Each row gives volume per atom, formation energy and density for one of 8 crystals of space group I4/mcm. The values come from SevenNet-l3i5 calculations in SevenNet 0.13.0.

| crystal | volume per atom (Å³) | formation energy (eV/atom) | density (g/cm³) |
|---|---|---|---|
| CaTiO3 | 11.51 | -3.1276 | 3.924 |
| KAuF4 | 18.41 | -1.8281 | 4.691 |
| AgAuF4 | 15.77 | -1.1584 | 6.684 |
| LaGaO3 | 12.09 | -2.6678 | 7.048 |
| WP2 | 14.64 | -0.2981 | 9.290 |
| WAs2 | 16.96 | -0.0086 | 10.890 |
| WSb2 | 21.37 | 0.2635 | 11.070 |
| Ta2B | 13.76 | -0.5248 | 14.990 |

The volume per atom ranges from 11.51 Å³ for CaTiO3 to 21.37 Å³ for WSb2. A larger volume per atom tends to go with a higher formation energy. This is a tendency, not a strict rule.

KAuF4 and WP2 go against this tendency. KAuF4 has the larger volume per atom of the two (18.41 Å³ against 14.64 Å³). Yet its formation energy is lower: -1.8281 eV/atom against -0.2981 eV/atom. Mean volume per atom: 17.66 Å³ for the 3 crystals that contain tungsten, 14.31 Å³ for the rest. Down the group, with only one element changed, the volume per atom rises steadily: WP2 14.64 Å³, WAs2 16.96 Å³, WSb2 21.37 Å³.